We calculated the outward shift of the neighbours, maximum gap near the Fermi level and maximum shift of a host atom of 9 selenium vacancies with r2SCAN+rVV10, using the unnamed code. The results are listed below.

```
crystal      crystal structure                                                defect  mean outward shift of neighbours (Å)  max. gap near the Fermi level (eV)  max. shift of a host atom (Å)
WMoSe4                   P-6m2            Se vacancy (next to 3 W), cell of 23 atoms                                 -0.08                                0.67                          0.093
W2Se3S                    P3m1            Se vacancy (site 2 of 3), cell of 23 atoms                                 -0.08                                0.69                          0.094
In4TeSeS2                 P3m1                          Se vacancy, cell of 31 atoms                                 -0.24                                0.28                          0.244
MgSn2Pb2Se5               Imm2  Se vacancy (next to 4 Pb and 2 Sn), cell of 29 atoms                                 -0.14                                0.51                          0.246
PtSn2Se3S3                  Cm            Se vacancy (site 1 of 3), cell of 35 atoms                                  0.10                                0.64                          0.371
GeBiSb3Se7                P3m1            Se vacancy (site 5 of 7), cell of 35 atoms                                 -0.10                                0.53                          0.403
Ge2Sn2Se3S                  Pm            Se vacancy (site 3 of 6), cell of 31 atoms                                 -0.37                                0.27                          0.579
Zn3Hg2Se5                  R3m            Se vacancy (site 2 of 5), cell of 29 atoms                                 -0.44                                0.57                          0.698
Ga2Se3                  I4_1md            Se vacancy (3-fold site), cell of 39 atoms                                  0.05                                1.86                          1.088
```

There is a tendency for the outward shift of the neighbours to be larger when the maximum gap near the Fermi level is larger. The Se vacancy in W2Se3S and the Se vacancy in PtSn2Se3S3 go against this tendency. The Se vacancy in W2Se3S has the larger maximum gap near the Fermi level (0.69 eV against 0.64 eV), yet its outward shift of the neighbours is smaller: -0.08 Å against 0.10 Å. The outward shift of the neighbours is largest for the Se vacancy in PtSn2Se3S3, at 0.10 Å, and smallest for the Se vacancy in Zn3Hg2Se5, at -0.44 Å.